## Density, minimum direct gap and volume per atom of crystals that contain indium

This page collects calculated density, minimum direct gap and volume per atom for 15 crystals that contain indium. The calculations were carried out in VASP at the r2SCAN level. The mean atomic mass is not a calculated result but follows from the formula.

```
crystal     structure  mean atomic mass (u)  density (g/cm³)  minimum direct gap (eV)  volume per atom (Å³)
CsInSe           Cmcm                108.90             4.60                     0.53                 39.34
AlIn5Sb6         P3m1                110.97             5.39                     0.26                 34.21
In6Br5Cl         C2/m                 93.66             5.07                     1.32                 30.69
GaInSe2          I222                 85.62             5.44                     0.22                 26.11
Al2GaInP4       P-4m2                 45.30             3.48                     2.00                 21.63
Ga3InP4         P-4m2                 55.99             4.32                     1.77                 21.53
AlIn7N8         P-42m                 58.92             6.57                     0.32                 14.88
GaIn2N3          Imm2                 56.90             6.69                     0.35                 14.13
Ga2InN3          P3m1                 49.38             6.41                     0.78                 12.80
YSc2InN4       I4/mmm                 43.71             5.74                     1.08                 12.65
YSc3In2N6        Amm2                 44.79             5.96                     1.30                 12.47
YSc4In3N8          Pm                 45.33             6.10                     1.41                 12.33
ScGa2InN4        P2/m                 44.41             6.86                     1.37                 10.74
Sc3Al2InN6         C2                 32.31             5.05                     2.17                 10.62
Ga3In2B3N8         Pm                 36.46             5.96                     0.74                 10.15
```

Crystals with a higher mean atomic mass tend to have a larger volume per atom as well. GaIn2N3 and Al2GaInP4 go against this. Although the mean atomic mass of GaIn2N3 (56.90 u) is higher than that of Al2GaInP4 (45.30 u), a smaller volume per atom is obtained for GaIn2N3: 14.13 Å³ against 21.63 Å³.